This table gives calculated distance to the site's neighbours, change in volume per atom and density of states near the Fermi level for 19 point defects in crystals that contain tantalum. The method is PBE, and the program is Quantum ESPRESSO.

<table>
<tr><th>crystal</th><th>crystal structure</th><th>defect</th><th>mean distance to neighbours (Å)</th><th>change in volume (%)</th><th>DOS within 0.4 eV of the Fermi level (states/eV per atom)</th></tr>
<tr><td>Ta2Nb4CN2</td><td>C2</td><td>25% Pb</td><td>2.5854</td><td>7.11</td><td>0.47</td></tr>
<tr><td>TaSiC2</td><td>P-4m2</td><td>P-doped, cell of 32 atoms</td><td>2.4127</td><td>2.68</td><td>0.45</td></tr>
<tr><td>Ta4Zn5</td><td>I4/mmm</td><td>20% Ag</td><td>2.9445</td><td>2.25</td><td>0.53</td></tr>
<tr><td>TaMo5</td><td>Cmmm</td><td>5% Pb</td><td>2.8696</td><td>1.96</td><td>0.61</td></tr>
<tr><td>HfTa2NbC4</td><td>Cmmm</td><td>25% Zr</td><td>2.3122</td><td>1.86</td><td>0.30</td></tr>
<tr><td>HfTaNbC3</td><td>I4mm</td><td>16.7% B</td><td>2.2872</td><td>1.47</td><td>0.32</td></tr>
<tr><td>ZrTaC2</td><td>R-3m</td><td>Y-doped, cell of 28 atoms</td><td>2.3986</td><td>1.26</td><td>0.28</td></tr>
<tr><td>Ba2HfTaO6</td><td>P4/mmm</td><td>16.7% N</td><td>2.1173</td><td>1.24</td><td>0.00</td></tr>
<tr><td>TiTaNb4N6</td><td>P3m1</td><td>16.7% C</td><td>2.2019</td><td>1.19</td><td>0.37</td></tr>
<tr><td>TaWSi2C4</td><td>P3m1</td><td>B-doped, cell of 32 atoms</td><td>2.0343</td><td>1.03</td><td>0.36</td></tr>
<tr><td>TaNbP2</td><td>Pmm2</td><td>12.5% Hf</td><td>2.5814</td><td>0.81</td><td>0.27</td></tr>
<tr><td>TaWN2</td><td>Pmm2</td><td>12.5% Hf, +1% biaxial strain in the (010) plane</td><td>2.2618</td><td>0.52</td><td>0.35</td></tr>
<tr><td>TaC</td><td>I4/mmm</td><td>B-doped, −1.6% biaxial strain in the (001) plane, cell of 32 atoms</td><td>2.2260</td><td>0.31</td><td>0.32</td></tr>
<tr><td>ZrHfTaN3</td><td>P3m1</td><td>16.7% O</td><td>2.3384</td><td>0.30</td><td>0.36</td></tr>
<tr><td>Ta2NbMo4</td><td>Fmm2</td><td>25% W</td><td>2.9684</td><td>0.20</td><td>0.66</td></tr>
<tr><td>TaB2</td><td>P6/mmm</td><td>12.5% Nb</td><td>2.4470</td><td>0.08</td><td>0.32</td></tr>
<tr><td>TaMoN</td><td>P4/nmm</td><td>12.5% W</td><td>2.2091</td><td>−0.42</td><td>0.31</td></tr>
<tr><td>TaVC</td><td>P3m1</td><td>N-doped, cell of 27 atoms</td><td>2.1101</td><td>−0.43</td><td>0.48</td></tr>
<tr><td>Ta</td><td>bcc</td><td>12.5% Mn</td><td>2.8233</td><td>−4.95</td><td>1.19</td></tr>
</table>

No clear connection between the change in volume per atom and the distance to the site's neighbours appears among these crystals.